**Results for crystals that contain titanium, formation energy and transverse speed of sound**

Here are formation energy and transverse speed of sound for 14 crystals that contain titanium. Every value was calculated with PBEsol, using the unnamed code.

| crystal | structure | formation energy (eV/atom) | transverse speed of sound (km/s) |
|---|---|---|---|
| Ti2AlCuO6 | R3 | −2.6349 | 4.10 |
| HfTi2N3 | P-3m1 | −1.8819 | 4.62 |
| ZrHf2TiN4 | I4/mmm | −1.8753 | 4.05 |
| TiZnNi3SiO8 | R3m | −1.7190 | 3.54 |
| ZrHfTi2N2 | Cmmm | −1.3966 | 3.74 |
| HfTiC2 | P4/mmm | −0.9005 | 4.46 |
| TiRuGe | P4/nmm | −0.5616 | 2.52 |
| Ti5AlSb2 | I4/mcm | −0.5568 | 3.37 |
| TiTaAlRu | P4mm | −0.3205 | 2.63 |
| TiTaAlMo | P4mm | −0.2780 | 2.94 |
| TiNbB | P3m1 | −0.2497 | 3.33 |
| TiTaAlW | P4mm | −0.2221 | 2.67 |
| TiCoAg2 | P4mm | −0.0348 | 2.06 |
| Ti6Ta | I4/mmm | 0.0908 | 1.97 |

By and large, the transverse speed of sound is lower for crystals whose formation energy is higher. An exception shows up with TiNbB, whose formation energy of −0.2497 eV/atom is higher than that of TiRuGe (−0.5616 eV/atom). Its transverse speed of sound, 3.33 km/s, is nonetheless higher than the 2.52 km/s of TiRuGe.

The same thing happens with HfTiC2 and ZrHf2TiN4. Although HfTiC2 has a higher formation energy (−0.9005 eV/atom vs. −1.8753 eV/atom), its transverse speed of sound is higher, with 4.46 km/s for HfTiC2 against 4.05 km/s for ZrHf2TiN4. For the 4 entries that contain hafnium, the mean transverse speed of sound comes to 4.22 km/s. The remaining crystals average 2.91 km/s. Of all entries, HfTi2N3 shows the highest transverse speed of sound, 4.62 km/s, and Ti6Ta the lowest, 1.97 km/s.